**Results table: distance to the site's neighbours, maximum gap near the Fermi level and change in volume per atom of point defects in crystals that contain nitrogen**

For 12 point defects in crystals that contain nitrogen, the distance to the site's neighbours, maximum gap near the Fermi level and change in volume per atom were calculated in VASP 6.6.1 at the r2SCAN level and are listed below.

| crystal | crystal structure | defect | mean distance to neighbours (Å) | max. gap near the Fermi level (eV) | change in volume (%) |
|---|---|---|---|---|---|
| Si5GeN8 | I-4 | 20% Al | 1.8542 | 3.50 | 3.092 |
| Si5SnN8 | Pm | Ge-doped, cell of 28 atoms | 1.8694 | 3.43 | 1.562 |
| Hf2CN4 | P-3m1 | Sn-doped, cell of 28 atoms | 2.0872 | 2.03 | 0.777 |
| Sc2AlInN4 | I-4m2 | Ga-doped, cell of 32 atoms | 2.2426 | 1.94 | -1.088 |
| ScAl2Ga3N6 | Cm | 16.7% C | 2.0604 | 1.93 | 2.043 |
| Si3N4 | P6_3/m | Sb-doped, cell of 28 atoms | 2.0269 | 1.80 | 4.181 |
| Al2InN3 | P3m1 | 25% Sn | 2.0864 | 1.55 | 0.408 |
| Si3Ge3N8 | Imm2 | S-doped, cell of 28 atoms | 2.2386 | 1.30 | 5.059 |
| YN | rock salt | 6.25% Zr | 2.3303 | 0.54 | -1.559 |
| Sc4InN5 | R-3m | 25% Hf | 2.2443 | 0.45 | -0.134 |
| YSc5N6 | Pmmm | Hf-doped, cell of 24 atoms | 2.2238 | 0.37 | -0.244 |
| InN | zinc blende | 6.25% Zr | 2.0876 | 0.21 | 0.457 |

Change in volume per atom and distance to the site's neighbours tend to move in opposite directions here, with some exceptions. Against the tendency, S-doped Si3Ge3N8 shows a larger change in volume per atom than Ge-doped Si5SnN8 (5.059 % vs. 1.562 %), while its distance to the site's neighbours is larger (2.2386 Å vs. 1.8694 Å). The largest change in volume per atom in the table belongs to S-doped Si3Ge3N8 (5.059 %), the smallest to YN with 6.25% Zr (-1.559 %).